**Calculated ionisation energy, electron affinity and minimum direct gap for films that contain arsenic**

For 7 films that contain arsenic, the ionisation energy, electron affinity and minimum direct gap were calculated with r2SCAN+D3(BJ)-ATM in the unnamed plane-wave code. The results are listed in the table below. The crystal structures were relaxed beforehand with PBE.

```
crystal            crystal structure                     film  ionisation energy (eV)  electron affinity (eV)  minimum direct gap (eV)
Al2Ga3AsP4(11-20)                R3m                    5.9 Å                    5.71                    4.97                    0.761
Ga5As4P(11-20)                   R3m                    4.0 Å                    5.55                    3.65                    2.114
In3As2P(110)                       –   13 Å, P at the surface                    5.22                    4.44                    0.771
AlInAs2(11-20)                   R3m                    4.2 Å                    5.64                    3.57                    2.161
Ga3As2P(100)                    Imm2                    4.0 Å                    5.59                    3.61                    2.130
InAs(110)                          –  13 Å, As at the surface                    5.11                    4.33                    0.780
Al5GaAs6(10-10)                 P31m                    6.1 Å                    5.67                    4.49                    1.582
```

There is a general tendency for the minimum direct gap to be smaller where the electron affinity is larger. Compare Al5GaAs6(10-10) (electron affinity 4.49 eV, minimum direct gap 1.582 eV) with In3As2P(110) (electron affinity 4.44 eV, minimum direct gap 0.771 eV). The electron affinity is larger for Al5GaAs6(10-10), but the minimum direct gap is larger, contrary to the tendency.

No crystal in the table exceeds the electron affinity of Al2Ga3AsP4(11-20), which is 4.97 eV, and none falls below that of AlInAs2(11-20), which is 3.57 eV. Although the electron affinity of In3As2P(110) (4.44 eV) is close to that of Al5GaAs6(10-10) (4.49 eV), the minimum direct gap of In3As2P(110) is 0.771 eV, clearly different from the 1.582 eV of Al5GaAs6(10-10).